## Shear modulus and longitudinal speed of sound of crystals of space group P4mm

Calculated quantities: shear modulus and longitudinal speed of sound. Set: 6 crystals of space group P4mm. Method: SevenNet-l3i5+D3(BJ). Program: SevenNet.

```
crystal    shear modulus (GPa)  longitudinal speed of sound (km/s)
TiSnO3                      37                               4.688
HfTiPb2O6                   53                               4.657
TiSnPb2O6                   57                               4.778
TaNbP2O10                   61                               6.462
Sr2HfTiO6                   86                               6.464
ScAl2GaN4                  139                               9.102
```

The largest value of shear modulus is found for ScAl2GaN4, the smallest for TiSnO3. The two values are 139 GPa and 37 GPa. Crystals with a higher longitudinal speed of sound mostly have a higher shear modulus as well. TiSnO3 and HfTiPb2O6 deviate from this tendency. TiSnO3 has the higher longitudinal speed of sound of the two (4.688 km/s against 4.657 km/s), yet its shear modulus is lower than that of HfTiPb2O6 (37 GPa against 53 GPa).